This table holds density and mean nearest-neighbour distance for 10 crystals of space group Cm. The values come from LDA calculations in CP2K 2026.2. No calculation enters the mean atomic mass, which follows from the formula.

| crystal | density (g/cm³) | mean atomic mass (u) | mean nearest-neighbour distance (Å) |
|---|---|---|---|
| Ga4InSb5 | 5.732 | 100 | 2.64 |
| Al4Ga2Sb3As3 | 4.615 | 70 | 2.49 |
| Ni3Sn2Bi2 | 10.709 | 119 | 2.59 |
| Zn2TeSe | 5.712 | 84 | 2.48 |
| Al8Si2GeC3 | 2.964 | 27 | 2.12 |
| P4SeS5 | 3.301 | 36 | 2.24 |
| Ga3AlAs4 | 5.003 | 67 | 2.43 |
| YAl2Ga2InAs6 | 4.760 | 71 | 2.47 |
| Ge2TeS | 5.635 | 76 | 2.56 |
| Al2InSb2As | 4.847 | 81 | 2.55 |

The density ranges from 2.964 g/cm³ for Al8Si2GeC3 to 10.709 g/cm³ for Ni3Sn2Bi2. Mean atomic mass and density mostly rise together here.

One exception: YAl2Ga2InAs6 has a higher mean atomic mass than Ga3AlAs4 (71 u against 67 u), while its density is lower (4.760 g/cm³ against 5.003 g/cm³). YAl2Ga2InAs6 is less dense than Ga3AlAs4 although its atoms are heavier, because they take up more room: 24.611 Å³ per atom against 22.233 Å³. Density is mean atomic mass divided by volume per atom, so this accounts for the difference.